Using the unnamed code, the band gap, density and mean nearest-neighbour distance were calculated at the PBE0 level for 11 crystals of two elements, and the values are summarised in the following table. Unlike the other columns, the mean atomic mass is obtained from the formula rather than from the calculations.

| crystal | structure | mean atomic mass (u) | band gap (eV) | density (g/cm³) | mean nearest-neighbour distance (Å) |
|---|---|---|---|---|---|
| SiO2 | Pa-3 | 20.03 | 7.402 | 4.6 | 1.8103 |
| HfO2 | rutile | 70.16 | 6.418 | 9.3 | 2.0906 |
| Ta2O5 | C2/c | 63.13 | 5.500 | 8.7 | 1.8869 |
| TiO2 | I4_1/amd | 26.62 | 4.454 | 3.9 | 1.9261 |
| SnO2 | I4_1/amd | 50.24 | 4.201 | 6.2 | 2.0505 |
| TiO2 | rutile | 26.62 | 4.199 | 4.3 | 1.9384 |
| V2O5 | C2/c | 25.98 | 3.535 | 4.2 | 1.6655 |
| ZnO | R3m | 40.69 | 3.175 | 5.7 | 1.9767 |
| ZnSe | wurtzite | 72.18 | 3.007 | 5.2 | 2.4654 |
| CdO | R3m | 64.20 | 1.742 | 6.5 | 2.1928 |
| HgSe | wurtzite | 139.78 | 0.388 | 7.9 | 2.6694 |

- The largest mean nearest-neighbour distance in the table is that of HgSe (2.6694 Å), and the smallest is that of V2O5 (1.6655 Å).
- Broadly speaking, the mean nearest-neighbour distance follows the mean atomic mass: where one is higher, the other is usually larger.
- Ta2O5 and TiO2 (rutile) depart from this pattern: with 63.13 u against 26.62 u, Ta2O5 has the higher mean atomic mass, yet its mean nearest-neighbour distance of 1.8869 Å is smaller than the 1.9384 Å found for TiO2 (rutile).